# Crystals of three elements and their calculated minimum optical phonon frequency, shear modulus and bulk modulus

For 9 crystals of three elements, the minimum optical phonon frequency, shear modulus and bulk modulus given below were obtained from PBEsol+D3 calculations performed with SIESTA 5.4.2.

<table>
<tr><th>crystal</th><th>min. optical phonon at Γ (cm⁻¹)</th><th>shear modulus (GPa)</th><th>bulk modulus (GPa)</th></tr>
<tr><td>GaIn3Te4 (P3m1)</td><td>17.48</td><td>13.4</td><td>23.5</td></tr>
<tr><td>Cd4TeSe3 (P-43m)</td><td>29.88</td><td>13.7</td><td>57.9</td></tr>
<tr><td>In2TeSe (R3m)</td><td>36.74</td><td>15.7</td><td>32.0</td></tr>
<tr><td>NaClO3 (P2_1/m)</td><td>52.50</td><td>16.8</td><td>36.0</td></tr>
<tr><td>Zn2TeSe (Pmn2_1)</td><td>26.30</td><td>20.2</td><td>58.0</td></tr>
<tr><td>Al2SeS (P6_3mc)</td><td>28.72</td><td>22.4</td><td>39.1</td></tr>
<tr><td>BiSbSe3 (R3m)</td><td>54.27</td><td>30.8</td><td>52.2</td></tr>
<tr><td>As2Te2Se (R-3m)</td><td>60.79</td><td>33.5</td><td>54.3</td></tr>
<tr><td>MgGeN2 (R-3m)</td><td>221.30</td><td>159.2</td><td>191.3</td></tr>
</table>

Crystals with a higher shear modulus tend to have a higher minimum optical phonon frequency as well. One departure from the trend involves Zn2TeSe and Cd4TeSe3: Zn2TeSe has the higher shear modulus of the two (20.2 GPa versus 13.7 GPa) but the lower minimum optical phonon frequency (26.30 cm⁻¹ versus 29.88 cm⁻¹). The minimum optical phonon frequency is highest for MgGeN2 (221.30 cm⁻¹) and lowest for GaIn3Te4 (17.48 cm⁻¹). For the 6 crystals that contain selenium, the mean minimum optical phonon frequency amounts to 39.45 cm⁻¹. The remaining crystals average 97.09 cm⁻¹.